**Maximum zone-centre phonon frequency without LO shift, volume per atom and minimum optical phonon frequency of crystals of two elements**

We consider 19 crystals of two elements. Their maximum zone-centre phonon frequency without LO shift, volume per atom and minimum optical phonon frequency were calculated at the PET-OMat-S level with UPET and are listed in the table. The column for the mean atomic mass is derived from the formula rather than from the calculations.

| crystal | structure | mean atomic mass (u) | max. phonon at Γ, no LO shift (cm⁻¹) | volume per atom (Å³) | min. optical phonon at Γ (cm⁻¹) |
|---|---|---|---|---|---|
| Rh2P | Pnma | 78.93 | 408 | 13.50 | 35.15 |
| Si7Sn | R3 | 39.41 | 459 | 19.85 | 83.58 |
| Fe2Ni3 | P-3m1 | 57.55 | 292 | 11.14 | −37.61 |
| NbW3 | Cu3Au type | 161.11 | 228 | 17.09 | 82.95 |
| ZrV2 | cubic Laves | 64.37 | 249 | 16.53 | 101.36 |
| CuMo | P4/nmm | 79.75 | 284 | 14.07 | −79.48 |
| Ni2Pt | P-3m1 | 104.16 | 269 | 12.71 | 91.75 |
| LiAu5 | F-43m | 165.30 | 224 | 19.36 | −25.84 |
| AlCo | WC type | 42.96 | 384 | 12.29 | 228.04 |
| MoB | Cmcm | 53.38 | 649 | 10.38 | 206.13 |
| ScTe | NiAs type | 86.28 | 214 | 25.98 | 113.93 |
| SnSb | P6/mmm | 120.23 | 111 | 28.89 | 41.96 |
| MnCo3 | Cu3Au type | 57.93 | 266 | 10.33 | 223.51 |
| Cu3W4 | Fmm2 | 132.29 | 228 | 14.54 | 22.85 |
| NiIr11 | P-6m2 | 181.09 | 244 | 14.31 | 23.58 |
| V2Ni | antifluorite | 53.53 | 226 | 14.51 | 216.62 |
| AlRh | WC type | 64.95 | 349 | 14.19 | 218.62 |
| In2Cu | P4/mmm | 97.73 | 170 | 21.97 | 54.29 |
| ZrAu2 | I4/mmm | 161.72 | 171 | 19.04 | 95.79 |

A larger volume per atom is mostly accompanied by a lower maximum zone-centre phonon frequency without LO shift in this set, though not in every case. Compared with MnCo3, Si7Sn has a larger volume per atom (19.85 Å³ versus 10.33 Å³) but a maximum zone-centre phonon frequency without LO shift that is higher (459 cm⁻¹ versus 266 cm⁻¹), contrary to the general tendency. Of all entries, SnSb shows the largest volume per atom and MnCo3 the smallest, at 28.89 Å³ and 10.33 Å³ respectively. The phonon frequencies listed here follow the usual convention, in which imaginary values are reported as negative numbers. A structure with such a frequency is not stable in this form.